Values of mean nearest-neighbour distance, elastic constant C13 and elastic constant C11 for 12 crystals of three elements are given below. They were computed with the unnamed plane-wave code using r2SCAN. The mean atomic mass is not a calculated result. It follows from the chemical formula.

```
crystal             mean nearest-neighbour distance (Å)  C13 (GPa)  C11 (GPa)  mean atomic mass (u)
BaBe3O4 (P-62c)                                    1.73         59     286.68                    29
AlIn3N4 (P3m1)                                     2.05         99     239.21                    53
Nb3GeO8 (P4/mmm)                                   2.09         50     364.43                    40
Ti3SiC2 (P6_3/mmc)                                 2.21        104     383.92                    33
SrCeO3 (P3m1)                                      2.29         71     188.24                    55
AlGa3P4 (P-4m2)                                    2.36         62     173.52                    45
ZnHgS2 (P6_3mc)                                    2.39         48      90.68                    83
Al5GaAs6 (P31m)                                    2.46         34     140.16                    55
VWGe (I4mm)                                        2.66        164     306.85                   102
MgSn2As2 (R-3m)                                    2.78         28     102.35                    82
AgAuSn2 (P-3m1)                                    2.82         47      95.74                   136
KGeSb (P6_3mc)                                     2.97         15      61.62                    78
```

A higher elastic constant C13 mostly goes with a higher elastic constant C11. AlIn3N4 departs from the tendency relative to Nb3GeO8: elastic constant C13 99 GPa against 50 GPa, elastic constant C11 239.21 GPa against 364.43 GPa. Its elastic constant C11 is thus lower although its elastic constant C13 is higher. Of all entries, Ti3SiC2 has the highest elastic constant C11, at 383.92 GPa, and KGeSb the lowest, at 61.62 GPa.